**Crystals that contain antimony: volume per atom and shear modulus**

The table below gathers 11 crystals that contain antimony and gives their volume per atom and shear modulus, all calculated with PET-OMat-S in UPET.

```json
[
  {"crystal": "Cd4Sb6ICl", "structure": "C2", "volume per atom (Å³)": 34.602, "shear modulus (GPa)": 11.3},
  {"crystal": "PbSb", "structure": "rock salt", "volume per atom (Å³)": 32.287, "shear modulus (GPa)": 7.2},
  {"crystal": "Al3In2Sb3As2", "structure": "Cm", "volume per atom (Å³)": 29.530, "shear modulus (GPa)": 26.0},
  {"crystal": "Al2InSbAs2", "structure": "Imm2", "volume per atom (Å³)": 27.501, "shear modulus (GPa)": 28.3},
  {"crystal": "AlGa6Sb4As3", "structure": "R3m", "volume per atom (Å³)": 27.393, "shear modulus (GPa)": 30.2},
  {"crystal": "ZnSbS", "structure": "Pnma", "volume per atom (Å³)": 26.195, "shear modulus (GPa)": 11.3},
  {"crystal": "Sm2AgAuSb4", "structure": "P-4m2", "volume per atom (Å³)": 25.161, "shear modulus (GPa)": 30.3},
  {"crystal": "Al4SbAs3", "structure": "Amm2", "volume per atom (Å³)": 25.160, "shear modulus (GPa)": 35.5},
  {"crystal": "InCu2Sb", "structure": "P-6m2", "volume per atom (Å³)": 19.123, "shear modulus (GPa)": 30.3},
  {"crystal": "FeCoSb2PS", "structure": "Pm", "volume per atom (Å³)": 16.977, "shear modulus (GPa)": 68.5},
  {"crystal": "Ni3Cu3Sb2", "structure": "Pmm2", "volume per atom (Å³)": 13.695, "shear modulus (GPa)": 37.7}
]
```

Of all the crystals listed, FeCoSb2PS has the highest shear modulus, namely 68.5 GPa, and PbSb the lowest, namely 7.2 GPa. In most cases, the crystals with the larger volume per atom turn out to be the ones with the lower shear modulus. Al2InSbAs2 and ZnSbS go against the tendency: Al2InSbAs2 has the larger volume per atom of the two (27.501 Å³ against 26.195 Å³), while its shear modulus is higher (28.3 GPa against 11.3 GPa).